Table of shear modulus, mean nearest-neighbour distance and elastic constant C12 for crystals of four elements

The values in this table are calculated shear modulus, mean nearest-neighbour distance and elastic constant C12 for 16 crystals of four elements, obtained with PET-OMat-S as implemented in UPET 0.3.1.

```
crystal      structure  shear modulus (GPa)  mean nearest-neighbour distance (Å)  C12 (GPa)
MnCoNi3Pd3       P-4m2                   69                                 2.61        140
YbNi2SiGe         I4mm                   53                                 2.45         67
Ti3Pd3Si2Ge      P-62m                   60                                 2.53        112
Ta2Nb2CN3       P4/mmm                   98                                 2.22        142
Ga2InAsP2        I-4m2                   37                                 2.45         25
FeNi3PtRu3       P-4m2                  111                                 2.56        172
Na2Al2SiAs        P4mm                   17                                 2.76         27
Ba2TiNbO6       P4/mmm                   95                                 2.20         97
Ba2VBiO6        P4/mmm                   70                                 2.20         64
VZnCu2S4           I-4                   24                                 2.28         67
ZrTiVC2            R3m                   67                                 2.14         89
AlCuIrRu          P4mm                   79                                 2.57        144
Cr2W2PN3          P3m1                  161                                 2.14         99
Mn2NiAuAs2         R3m                   20                                 2.48         74
CrW2MoN4          P3m1                  179                                 2.14        191
SrGa2CdPd       P4/nmm                   18                                 2.77         28
```

- The highest elastic constant C12 in the table belongs to CrW2MoN4, at 191 GPa, and the lowest to Ga2InAsP2, at 25 GPa.
- Where the shear modulus is higher, the elastic constant C12 is mostly higher too.
- Cr2W2PN3 and AlCuIrRu go against this tendency. The shear modulus of Cr2W2PN3 is higher (161 GPa against 79 GPa), yet its elastic constant C12 is lower: 99 GPa against 144 GPa.
- Splitting the table gives a mean elastic constant C12 of 42 GPa for the 3 crystals that contain arsenic and 109 GPa for all others.
- MnCoNi3Pd3 and Ba2VBiO6 show that a similar shear modulus need not mean a similar elastic constant C12. The shear moduli are 69 GPa and 70 GPa, the elastic constants C12 140 GPa and 64 GPa.